### Films with (001) faces that contain oxygen and their calculated ionisation energy, electron affinity and minimum direct gap

The ionisation energy, electron affinity and minimum direct gap of the 19 films with (001) faces that contain oxygen in the following table are calculated values, obtained with PBE0@PBE as implemented in GPAW. Each structure entered these calculations after a prior relaxation with PBE.

| crystal | crystal structure | film | ionisation energy (eV) | electron affinity (eV) | minimum direct gap (eV) |
|---|---|---|---|---|---|
| Li2CO3(001) | C2/c | 8.7 Å | 7.9 | 0.455 | 7.58 |
| Mg3Zn2O5(001) | Immm | 22.7 Å | 7.6 | 3.921 | 3.65 |
| AlPO4(001) | P2_1 | 4.5 Å | 10.0 | 1.852 | 8.15 |
| MgHf2O5(001) | Cmcm | 15.7 Å | 7.1 | 1.171 | 6.19 |
| SrMoO4(001) | I4_1/a | 6.1 Å | 8.7 | 2.312 | 6.39 |
| ZrGeO4(001) | I4_1/a | 8.0 Å | 9.2 | 2.934 | 6.36 |
| GeO2(001) | Pbcn | 9.7 Å | 9.3 | 4.587 | 4.74 |
| ZrHfO4(001) | P2_1/c | 10.8 Å | 8.1 | 2.039 | 6.08 |
| LaNbO4(001) | I4_1/a | 5.9 Å | 8.4 | 1.328 | 7.07 |
| NbInO4(001) | P2/c | 7.8 Å | 8.2 | 3.175 | 5.03 |
| TaNO(001) | P2_1/c | 7.7 Å | 7.9 | 4.086 | 3.98 |
| YNbO4(001) | P2/c | 10.6 Å | 8.8 | 2.599 | 6.25 |
| KIO4(001) | I4_1/a | 9.7 Å | 9.5 | 4.167 | 5.38 |
| SiGeO4(001) | P2_1 | 14.3 Å | 9.9 | 4.655 | 5.27 |
| SiO2(001) | P4_12_12 | 5.3 Å | 9.8 | 3.762 | 6.02 |
| NaLuO2(001) | I4_1/amd | 5.0 Å | 6.3 | 1.235 | 5.09 |
| HfGeO4(001) | I4_1/a | 10.6 Å | 9.2 | 3.080 | 6.36 |
| Ge3SeO5(001) | – | 11 Å, Se at the surface | 7.5 | 4.361 | 3.15 |
| Ge3SO5(001) | – | 11 Å, S at the surface | 8.2 | 4.645 | 3.56 |

In general, a larger minimum direct gap goes along with a smaller electron affinity in this set. HfGeO4(001) and NaLuO2(001) go against this: HfGeO4(001) has the larger minimum direct gap of the two (6.36 eV against 5.09 eV), yet its electron affinity is larger (3.080 eV against 1.235 eV).